For each of the 6 crystals that contain silicon below, the volume per atom, formation energy and effective electron mass were calculated with PBE, using VASP 6.6.1.

| crystal | volume per atom (Å³) | formation energy (eV/atom) | electron mass (mₑ) |
|---|---|---|---|
| MgIn2Cd2SiO8 (Cm) | 13.12 | -1.765 | 0.23 |
| SiPb2O4 (I4/mmm) | 13.42 | -1.637 | 0.33 |
| ZnAg2SiSe4 (P1) | 25.05 | -0.353 | 0.10 |
| HfSiN2O (Cc) | 15.37 | -1.858 | 0.83 |
| RbGaSiO4 (P6_3) | 16.10 | -2.336 | 0.45 |
| V4Co4Si3Sn (P-43m) | 14.00 | -0.416 | 0.44 |

Where the formation energy is higher, the effective electron mass is usually smaller, although the relation is not strict. The tendency does not hold for V4Co4Si3Sn and MgIn2Cd2SiO8. Although V4Co4Si3Sn has a higher formation energy (-0.416 eV/atom, against -1.765 eV/atom for MgIn2Cd2SiO8), its effective electron mass of 0.44 mₑ is larger than the 0.23 mₑ of MgIn2Cd2SiO8. ZnAg2SiSe4 has the highest formation energy in the table, at -0.353 eV/atom, while RbGaSiO4 has the lowest, at -2.336 eV/atom.